Using MACE at the MACE-MPA-0+D3(BJ) level, the bulk modulus and formation energy were worked out for 14 crystals of three elements, as the table shows. Unlike the other columns, the mean atomic mass required no calculation beyond the formula.

| crystal | structure | bulk modulus (GPa) | mean atomic mass (u) | formation energy (eV/atom) |
|---|---|---|---|---|
| MgZn4O5 | R3m | 136 | 37 | −1.822 |
| ZnHgS2 | P6_3mc | 67 | 83 | −0.505 |
| AlInO3 | R-3c | 189 | 38 | −2.452 |
| GdGaO3 | R3c | 141 | 55 | −2.885 |
| Mg2Zn5O7 | R3m | 134 | 35 | −1.928 |
| GaBiO3 | cubic perovskite | 192 | 65 | −1.607 |
| LaGaO3 | cubic perovskite | 198 | 51 | −2.895 |
| Zr2SeS3 | P-3m1 | 41 | 60 | −1.565 |
| ScSbTe3 | P2/m | 28 | 110 | −0.651 |
| SiGe3S8 | I-42m | 21 | 42 | −0.455 |
| Ga4Te3S | Cm | 31 | 87 | −0.406 |
| CuInS2 | R-3m | 65 | 61 | −0.423 |
| YNbO4 | P2_1 | 133 | 41 | −3.217 |
| YSiTe3 | P-31m | 19 | 100 | −0.745 |

The highest bulk modulus belonged to LaGaO3 (198 GPa), the lowest to YSiTe3 (19 GPa). The bulk modulus and the formation energy tended to move in opposite directions in this table. Not every pair followed this tendency. GaBiO3 had the higher bulk modulus (192 GPa against 133 GPa for YNbO4), yet its formation energy was higher: −1.607 eV/atom against −3.217 eV/atom. A similar departure appeared when CuInS2 was set beside YSiTe3. Although the bulk modulus of CuInS2 was higher, at 65 GPa to 19 GPa, its formation energy was higher, at −0.423 eV/atom against −0.745 eV/atom. Mg2Zn5O7 and YNbO4 matched closely in bulk modulus, with 134 GPa and 133 GPa, while their formation energies of −1.928 eV/atom and −3.217 eV/atom were clearly apart. For the 7 crystals that contain oxygen, the average bulk modulus was 160 GPa. The remaining crystals averaged 39 GPa.